This table collects calculated density of states near the Fermi level and Fermi velocity for 14 crystals of two elements, obtained with PBEsol in VASP.

```
crystal             DOS within 0.2 eV of the Fermi level (states/eV per atom)  mean Fermi velocity (×10⁵ m/s)
TbSe (rock salt)                                                        3.876                            0.74
ScV (CsCl type)                                                         1.197                            2.79
ErSb (rock salt)                                                        3.950                            0.76
MgIn3 (Cu3Au type)                                                      0.390                           12.79
NbW (P4/mmm)                                                            0.637                            7.43
ScAl (Fd-3m)                                                            1.246                            2.92
Zr3Cd (Cu3Au type)                                                      0.908                            2.83
CoAg3 (Cmmm)                                                            0.795                            4.06
HfPd2 (I4/mmm)                                                          0.622                            4.29
CoAs (wurtzite)                                                         0.905                            2.10
ZnAl (Cmmm)                                                             0.368                           13.47
CoCu3 (Pmm2)                                                            0.838                            2.91
LiGe (Immm)                                                             0.179                            6.61
AlAs (P6_3/mmc)                                                         0.258                            4.60
```

Of all entries, ErSb has the highest density of states near the Fermi level, 3.950 states/eV per atom, and LiGe the lowest, 0.179 states/eV per atom. The Fermi velocity generally runs against the density of states near the Fermi level: a higher density of states near the Fermi level mostly comes with a lower Fermi velocity.

Against this tendency, ScAl combines a higher density of states near the Fermi level than CoAs (1.246 states/eV per atom against 0.905 states/eV per atom) with a Fermi velocity that is higher (2.92 ×10⁵ m/s against 2.10 ×10⁵ m/s). The tendency also fails for MgIn3 relative to LiGe: despite a higher density of states near the Fermi level (0.390 states/eV per atom against 0.179 states/eV per atom), MgIn3 shows a higher Fermi velocity, namely 12.79 ×10⁵ m/s against 6.61 ×10⁵ m/s.